# A comparison of ionisation energy, minimum direct gap and electron affinity across films that contain selenium

This table summarises the ionisation energy, minimum direct gap and electron affinity of 9 films that contain selenium. The values are not measured but were calculated with PBEsol in CP2K 2026.2. The structures used here are those obtained from a previous relaxation with r2SCAN.

| crystal | crystal structure | film | ionisation energy (eV) | minimum direct gap (eV) | electron affinity (eV) |
|---|---|---|---|---|---|
| KSeCN(010) | Pbcm | 13.4 Å | 5.5 | 3.6 | 1.882 |
| Zn3SeS2(11-20) | P3m1 | 3.9 Å | 6.0 | 2.7 | 3.325 |
| Zn4SeS3(11-20) | P3m1 | 7.7 Å | 6.1 | 2.4 | 3.635 |
| ZnSe(10-10) | P6_3mc | 3.5 Å | 5.9 | 2.1 | 3.804 |
| SnPb2Se3(11-20) | P-3m1 | 4.3 Å | 4.7 | 1.4 | 3.426 |
| SnPbTeSe(11-20) | R3m | 4.4 Å | 4.7 | 1.3 | 3.577 |
| LuAgSe2(001) | P2_12_12_1 | 13.4 Å | 5.8 | 1.3 | 4.535 |
| LaCuSeO(100) | P4/nmm | 4.0 Å | 4.0 | 1.1 | 2.847 |
| Pb6Te5Se(10-10) | P-3m1 | 3.9 Å | 4.5 | 0.4 | 4.048 |

The minimum direct gap and the ionisation energy rise together in most cases, though not in every pair of crystals. One departure concerns KSeCN(010) and Zn4SeS3(11-20). With a minimum direct gap of 3.6 eV, KSeCN(010) exceeds Zn4SeS3(11-20) (2.4 eV), while its ionisation energy, at 5.5 eV, is lower than that of Zn4SeS3(11-20), at 6.1 eV. The mean minimum direct gap is 1.0 eV among the 3 crystals that contain lead and 2.2 eV among those that do not.